Below are 9 crystals that contain beryllium with their volume per atom and minimum direct gap. All values were calculated with LDA using GPAW. As usual with LDA, the volumes are likely slightly smaller than measured and the densities slightly higher.

| crystal | structure | volume per atom (Å³) | minimum direct gap (eV) |
|---|---|---|---|
| Zn3BeTe4 | P3m1 | 25.3 | 1.6 |
| Zn3BeS4 | P3m1 | 17.4 | 2.6 |
| ZnBeCdTe3 | P3m1 | 26.8 | 1.2 |
| ZnBe3O4 | Amm2 | 8.2 | 3.7 |
| BeO | zinc blende | 6.8 | 7.7 |
| BeF2 | P6_222 | 12.0 | 7.9 |
| BeWO4 | F-43m | 19.3 | 5.2 |
| MgBeSi2As4 | I-4 | 20.6 | 1.0 |
| BeSe | wurtzite | 16.5 | 4.1 |

Among these, BeF2 has the largest minimum direct gap (7.9 eV) and MgBeSi2As4 has the smallest minimum direct gap (1.0 eV). The minimum direct gap and the volume per atom mostly move in opposite directions, so a larger minimum direct gap usually means a smaller volume per atom. Not every pair fits. The minimum direct gap of BeWO4 is larger than that of ZnBe3O4 (5.2 eV against 3.7 eV), and still the volume per atom of BeWO4 is larger (19.3 Å³ against 8.2 Å³).